For 14 point defects in crystals that contain tungsten, the table gives the outward shift of the neighbours and maximum shift of a host atom. The values come from calculations with MACE-MPA-0, carried out in MACE.

| crystal | crystal structure | defect | mean outward shift of neighbours (Å) | max. shift of a host atom (Å) |
|---|---|---|---|---|
| W2SiGe | Pmm2 | Si vacancy, cell of 31 atoms | -0.1 | 0.22 |
| ZrWN2 | P-6 | Zr vacancy (6-fold site), cell of 35 atoms | -0.1 | 0.35 |
| Ti2WSi6 | C222 | W vacancy, cell of 35 atoms | -0.1 | 0.11 |
| Ti2NbCo8W | Pmm2 | Ti vacancy (next to 12 Co, 2 Ti and 2 W), cell of 23 atoms | 0.0 | 0.33 |
| W2B | I4/mcm | W vacancy, cell of 23 atoms | 0.0 | 0.10 |
| WSiGe | I4mm | Si-on-Ge antisite, cell of 27 atoms | 0.0 | 0.05 |
| W2MoSi6 | Fmmm | W vacancy, cell of 26 atoms | 0.0 | 0.03 |
| W3MoSi7Ge | Amm2 | Mo-on-W antisite (next to 10 Si), cell of 24 atoms | 0.0 | 0.01 |
| TaWMo2N4 | P3m1 | Mo-on-W antisite, cell of 32 atoms | 0.0 | 0.31 |
| Ti3Al2W3C4 | P-3m1 | Ti vacancy (6-fold site), cell of 47 atoms | 0.1 | 0.06 |
| Nb2WCN2 | Amm2 | W vacancy, cell of 29 atoms | 0.1 | 0.12 |
| WTeSe | – | W-on-Se antisite, sheet, cell of 36 atoms | 0.2 | 0.27 |
| Ti2VWO8 | Cmm2 | O vacancy (site 1 of 4), cell of 23 atoms | 0.3 | 0.39 |
| WMoO6 | P4mm | O vacancy (next to 1 Mo), cell of 31 atoms | 0.3 | 0.31 |

In these data, the maximum shift of a host atom and the outward shift of the neighbours appear unrelated.